This entry lists 8 crystals that contain zinc together with their mean nearest-neighbour distances, which I obtained from PET-OMat-S+D3(BJ) calculations in UPET. I did not calculate the mean atomic mass. It comes from the chemical formula alone.

```
crystal   structure  mean atomic mass (u)  mean nearest-neighbour distance (Å)
Y4MgZnS8      F-43m                    50                               2.5036
Zn2BeS3         R3m                    39                               2.2052
ZnBeTeS         R3m                    59                               2.3209
ZnGeN2       P2_1/c                    42                               1.8976
ZnSe            R3m                    72                               2.4508
Zn7HgTe8         Pm                   105                               2.6444
ZnPbTeSe       Pmm2                   120                               2.7056
ZnSe       wurtzite                    72                               2.4513
```

On the whole, the mean atomic mass is higher where the mean nearest-neighbour distance is larger. Compare Y4MgZnS8 with ZnSe (R3m): the first has the larger mean nearest-neighbour distance (2.5036 Å against 2.4508 Å) and still the lower mean atomic mass (50 u against 72 u).